We calculated band gaps for 11 crystals of three elements. The method was MS2 and the program was GPAW. The results are collected in the table below. Before these calculations, each structure had been relaxed with PBE+D3(BJ). Keep in mind that the mean atomic mass is fixed by the formula. It is not an outcome of the calculations.

```json
[
  {"crystal": "WTeSe", "structure": "P-6m2", "band gap (eV)": 0.726, "mean atomic mass (u)": 130.14},
  {"crystal": "NbBiI", "structure": "P3m1", "band gap (eV)": 0.000, "mean atomic mass (u)": 142.93},
  {"crystal": "MoPF", "structure": "P-6m2", "band gap (eV)": 0.000, "mean atomic mass (u)": 48.64},
  {"crystal": "ReSeS", "structure": "P-3m1", "band gap (eV)": 0.000, "mean atomic mass (u)": 99.08},
  {"crystal": "WMoS4", "structure": "Cm", "band gap (eV)": 0.908, "mean atomic mass (u)": 68.01},
  {"crystal": "HfTeSe", "structure": "P2/m", "band gap (eV)": 0.000, "mean atomic mass (u)": 128.35},
  {"crystal": "WSeS", "structure": "P3m1", "band gap (eV)": 0.516, "mean atomic mass (u)": 98.29},
  {"crystal": "TiSnS4", "structure": "P3m1", "band gap (eV)": 0.655, "mean atomic mass (u)": 49.14},
  {"crystal": "MoSbF", "structure": "P-6m2", "band gap (eV)": 0.000, "mean atomic mass (u)": 78.90},
  {"crystal": "WTeS", "structure": "P6_3mc", "band gap (eV)": 0.551, "mean atomic mass (u)": 114.50},
  {"crystal": "Ga2TeSe", "structure": "P-3m1", "band gap (eV)": 0.697, "mean atomic mass (u)": 86.50}
]
```

- Compare MoPF with TiSnS4. With a mean atomic mass of 48.64 u and 49.14 u, the two are close. With a band gap of 0.000 eV and 0.655 eV, they are not.
- Knowing the mean atomic mass of a crystal here tells us little about its band gap. The two are not clearly related.
- Of the crystals in the table, 4 contain tungsten. These have a mean band gap of 0.675 eV. The other crystals have a mean of 0.193 eV.